Listed here are 9 point defects in crystals that contain silicon with their maximum shift of a host atom, defect formation energy and outward shift of the neighbours, all calculated at the r2SCAN level using VASP.

| crystal | crystal structure | defect | max. shift of a host atom (Å) | defect formation energy (eV) | mean outward shift of neighbours (Å) |
|---|---|---|---|---|---|
| Si3Ge3N8 | Pm | Si vacancy (site 3 of 3), cell of 27 atoms | 0.3 | 11.4 | 0.18 |
| MgSiN2 | Pna2_1 | Mg vacancy, cell of 31 atoms | 0.3 | 6.5 | 0.17 |
| CeCu2Si2 | I4/mmm | Cu-on-Ce antisite, cell of 25 atoms | 0.1 | 4.2 | −0.01 |
| W3MoSi7Ge | Pmm2 | Si vacancy (site 4 of 5), cell of 23 atoms | 0.1 | 2.8 | −0.03 |
| TiWSi4 | F222 | Si vacancy (next to 5 Si, 3 Ti and 2 W), cell of 35 atoms | 0.2 | 1.4 | −0.04 |
| CoNiPdSi6 | P3m1 | Pd-on-Co antisite, cell of 36 atoms | 0.2 | 1.3 | 0.12 |
| Si3As4 | P-43m | Si vacancy, cell of 27 atoms | 0.8 | 1.0 | −0.60 |
| TiSi | Cmmm | Si vacancy, cell of 31 atoms | 0.1 | 0.9 | −0.01 |
| Si5Ge3Sn2 | Cm | Si-on-Sn antisite (next to 2 Ge and 2 Si), cell of 30 atoms | 0.2 | −0.2 | −0.18 |

In most cases a crystal with a larger outward shift of the neighbours also has a higher defect formation energy. Compare the Si vacancy in TiSi and the Si vacancy in TiWSi4: −0.01 Å against −0.04 Å for the outward shift of the neighbours, but 0.9 eV against 1.4 eV for the defect formation energy, so the defect formation energy of the Si vacancy in TiSi is lower despite its larger outward shift of the neighbours.